## Computed electron affinity, band gap and ionisation energy for films that contain phosphorus

I computed the electron affinity, band gap and ionisation energy of 11 films that contain phosphorus at the r2SCAN level with GPAW, and the table below summarizes the values. All calculations used structures that had previously been relaxed with PBEsol.

```
crystal,crystal structure,film,electron affinity (eV),band gap (eV),ionisation energy (eV)
Al2GaP3(100),I-4m2,3.9 Å,3.640,2.506,6.146
ZnGaPS(11-20),R3m,7.6 Å,3.662,2.330,5.992
Al2Ga3AsP4(010),Cm,3.9 Å,3.696,2.233,5.929
Al2GaIn2P5(010),Cm,7.9 Å,4.077,1.675,5.752
Ga2InP3(010),Imm2,11.8 Å,4.406,1.147,5.553
Ga2AsP(100),Pmn2_1,7.9 Å,4.056,1.376,5.432
InP(110),zinc blende,6.2 Å,4.587,0.809,5.396
In2SbP(11-20),R3m,6.6 Å,4.535,0.502,5.038
YInP2(110),–,"8 Å, Y at the surface",3.766,0.814,4.580
Ga5Sb2P3(110),–,"10 Å, Sb at the surface",4.103,0.148,4.251
SrCaPBr(110),P4/mmm,6.1 Å,2.348,1.299,3.647
```

Looking at the ionisation energies and band gaps together, a higher ionisation energy is mostly accompanied by a larger band gap. For InP(110) and SrCaPBr(110), the trend is reversed: InP(110) has the higher ionisation energy of the two (5.396 eV and 3.647 eV), but the band gap of InP(110) (0.809 eV) is smaller than that of SrCaPBr(110) (1.299 eV). Averaged over the 3 crystals that contain aluminium, the band gap is 2.138 eV. For the remaining crystals, the mean is 1.053 eV. In this set, the band gap is largest for Al2GaP3(100) and smallest for Ga5Sb2P3(110).